The band gap, density and mean nearest-neighbour distance of crystals of space group P3

The values in the table come from PBE calculations in VASP 6.6.1 and give the band gap, density and mean nearest-neighbour distance of 11 crystals of space group P3.

```
crystal    band gap (eV)  density (g/cm³)  mean nearest-neighbour distance (Å)
ZrSi2GeO8           4.43            2.495                                 1.67
LaYBr3Cl3           3.40            4.138                                 2.88
ZrHf2W3N6           0.00           12.770                                 2.10
Si3SnO8             3.31            2.543                                 1.65
Ta3NbV2N6           0.00           10.412                                 2.03
HfSi3O8             5.01            2.876                                 1.65
Ta3Cr2WC6           0.00           11.264                                 2.04
ZrSi3O8             5.09            2.224                                 1.65
TiSi3O8             4.22            2.002                                 1.64
Hf3WMo2N6           0.00           11.832                                 2.10
Ta3VCr2C6           0.00            9.864                                 2.02
```

The series TiSi3O8 4.22 eV, ZrSi3O8 5.09 eV, HfSi3O8 5.01 eV replaces one element by the next one down its group, but the band gap does not change in one direction throughout. The table shows a general tendency for the band gap to decrease as the density increases, although not in every case. Compared with TiSi3O8, HfSi3O8 has a higher density, 2.876 g/cm³ against 2.002 g/cm³, but a band gap that is larger, 5.01 eV against 4.22 eV. For the crystals that contain silicon, 5 in number, the mean band gap is 4.41 eV, while the remaining crystals average 0.57 eV.